The table lists the minimum direct gap and ionisation energy of 11 films with (110) faces that contain sulfur, which we calculate with HSE06@PBE in GPAW. These calculations start from structures that we relax beforehand with PBE.

```
crystal        crystal structure                     film  minimum direct gap (eV)  ionisation energy (eV)
Y2Si2SO6(110)                  –   11 Å, S at the surface                    5.656                   7.490
Si5Se2S8(110)                  –  10 Å, Se at the surface                    3.202                   7.017
LiGaS2(110)                I-42d                    6.0 Å                    3.796                   6.929
HfSnS4(110)                 Imma                    7.8 Å                    1.707                   6.829
InAgS2(110)                I-42d                    6.3 Å                    2.463                   6.649
Cd3Se2S(110)                   –   13 Å, S at the surface                    1.774                   6.305
Cd5Te3S2(110)                  –   12 Å, S at the surface                    1.404                   5.847
Cd7Te2S5(110)                  –  15 Å, Te at the surface                    1.328                   5.454
Na2S(110)           antifluorite                    7.0 Å                    3.075                   5.200
Pb2SeS(110)               P4/mmm                   12.2 Å                    1.613                   4.802
Ba3ZnP2S(110)             P4/mmm                   16.5 Å                    1.039                   3.812
```

Sorting the rows by minimum direct gap shows that the ionisation energy mostly grows along with it, so a larger minimum direct gap tends to mean a higher ionisation energy. Na2S(110) and HfSnS4(110) go against this tendency. The minimum direct gap of Na2S(110) is larger (3.075 eV against 1.707 eV), yet its ionisation energy is lower (5.200 eV against 6.829 eV). The minimum direct gap ranges from 1.039 eV for Ba3ZnP2S(110) to 5.656 eV for Y2Si2SO6(110). For the remaining crystals the mean minimum direct gap is 2.819 eV, while for the 3 that contain cadmium it is 1.502 eV.